**Minimum direct gap and effective electron mass for a set of crystals of four elements**

The table lists the minimum direct gap and effective electron mass of 13 crystals of four elements, calculated with vdW-DF-C09 in SIESTA. Input structures were relaxed with r2SCAN in a separate step.

```
crystal     structure  minimum direct gap (eV)  electron mass (mₑ)
BaCaHf2O6        Amm2                    3.943               0.649
Zn4Si3GeN8        P-4                    3.149               0.288
Li2TaNbO6         R-3                    2.905               0.602
CaSn2PbO6      P4/mmm                    2.159               0.219
Sr2HfTiO6      P4/mmm                    2.147               0.611
Ba2CaTi3O9      P-3m1                    2.004               0.553
Ba2SrTi3O9      P-3m1                    1.979               0.554
Ba2SrTi3O9       Cmmm                    1.940               0.559
ScTaSn2O6       Fm-3m                    1.839               0.251
SiGe2SnO8        Imm2                    1.655               0.250
BaCaSn2O6      P4/mmm                    1.642               0.169
LiMoBiO6         Imma                    1.541               1.051
LiWBiO6          Imma                    1.524               0.809
```

- LiMoBiO6 has the largest effective electron mass in the table (1.051 mₑ), and BaCaSn2O6 has the smallest effective electron mass (0.169 mₑ).
- No correlation between effective electron mass and minimum direct gap can be identified from these values.
- Averaged over the 3 crystals that contain lithium, the effective electron mass is 0.821 mₑ. The other crystals average 0.410 mₑ.